Calculated maximum atomic spin moment, degree of spin polarisation near the Fermi level and density of states near the Fermi level of crystals of four elements

Listed below are 9 crystals of four elements together with their maximum atomic spin moment, degree of spin polarisation near the Fermi level and density of states near the Fermi level. These quantities were computed at the PBEsol level, and GPAW was used for all calculations. The crystal structures had been relaxed beforehand with rev-vdW-DF2.

| crystal | structure | max. spin moment of an atom (μB) | degree of spin polarisation (%) | DOS within 0.2 eV of the Fermi level (states/eV per atom) |
|---|---|---|---|---|
| Mn2As3P2Cl3 | P31m | 3.9 | 5.02 | 0.17 |
| FeNiAsCl | Pmm2 | 2.4 | 37.98 | 0.98 |
| VSnSe2S2 | P-3m1 | 1.1 | 70.73 | 0.28 |
| Ti2Si3Sn2C3 | P3m1 | 0.3 | 10.47 | 0.58 |
| ZrReSnSe6 | P3m1 | 0.8 | 45.02 | 0.36 |
| CoSbSO2 | Pmm2 | 1.7 | 34.48 | 0.41 |
| ReWTeSe3 | P3m1 | 0.3 | 10.25 | 0.53 |
| CoNiSbI | P3m1 | 1.7 | 29.10 | 0.80 |
| HfVSe2S2 | P-3m1 | 1.1 | 46.68 | 0.32 |

Among the crystals considered, VSnSe2S2 has the highest degree of spin polarisation near the Fermi level, at 70.73 %, while the lowest degree of spin polarisation near the Fermi level, 5.02 %, is obtained for Mn2As3P2Cl3. No clear relation between the degree of spin polarisation near the Fermi level and the density of states near the Fermi level is apparent in this table. The mean degree of spin polarisation near the Fermi level amounts to 50.63 % for the 3 crystals that contain sulfur and to 22.97 % for the others.